## Band gap, mean nearest-neighbour distance and formation energy in a set of crystals of space group R3

Using PBE in VASP, the band gap, mean nearest-neighbour distance and formation energy were calculated for 12 crystals of space group R3, and these values make up the table below.

```
crystal       band gap (eV)  mean nearest-neighbour distance (Å)  formation energy (eV/atom)
Sc3InO6                3.82                                 2.09                       -3.02
YAl4Ga2InO12           2.81                                 1.95                       -2.49
TiCd2GeO6              2.21                                 1.98                       -1.84
LaGaIn2O6              1.80                                 2.10                       -2.06
TiAlRuBiO6             1.14                                 1.97                       -1.93
HfAg2WS6               0.26                                 2.39                       -0.50
Si7Sn                  0.00                                 2.39                        0.20
Co3NiGe4               0.00                                 2.39                       -0.20
Pd4SiSn3               0.00                                 2.57                       -0.37
InCuGeSnO6             0.00                                 2.00                       -1.32
MnSnSe3                0.00                                 2.59                       -0.38
Ir4Si3Ge               0.00                                 2.49                       -0.46
```

Crystals with a larger mean nearest-neighbour distance tend to have a higher formation energy as well, although this is a general tendency and not a strict rule. Not all crystals fit this pattern, as the case of Sc3InO6 and TiAlRuBiO6 shows: the mean nearest-neighbour distance of Sc3InO6 is larger (2.09 Å against 1.97 Å), while its formation energy is lower (-3.02 eV/atom against -1.93 eV/atom). The mean nearest-neighbour distance ranges from 1.95 Å for YAl4Ga2InO12, which has the smallest mean nearest-neighbour distance, up to 2.59 Å for MnSnSe3, which has the largest mean nearest-neighbour distance.

Band gaps calculated with PBE are usually smaller than the measured ones.